Computed net spin moments per atom of crystals of three elements

The table lists the net spin moments per atom of 12 crystals of three elements, calculated with r2SCAN in the unnamed plane-wave code. The calculations use geometries relaxed earlier with PBEsol. Unlike the other columns, the mean atomic mass follows from the formula alone.

```
crystal,structure,mean atomic mass (u),net moment per atom (μB)
HfCoPt6,P4/mmm,176,0.00
NbVO4,P2_1/c,35,0.33
YTi2Si2,P-3m1,48,0.45
MnFeP2,Pmc2_1,43,0.47
NbMnC,Pnc2,53,0.69
CrFe3Si4,R3,41,0.69
NbCoAg,Imma,87,0.70
CoNiPt2,Cmmm,127,0.94
GaFeO3,R32,35,1.00
YMnCo,Imma,68,1.20
Fe5Ni4Pt3,Pm,92,1.59
CrFeGe,P-62m,60,1.59
```

Sorting by net spin moment per atom does not produce any recognizable order in the mean atomic mass. Averaged over the 5 crystals that contain iron, the net spin moment per atom is 1.07 μB. For the rest of the table the mean is 0.62 μB.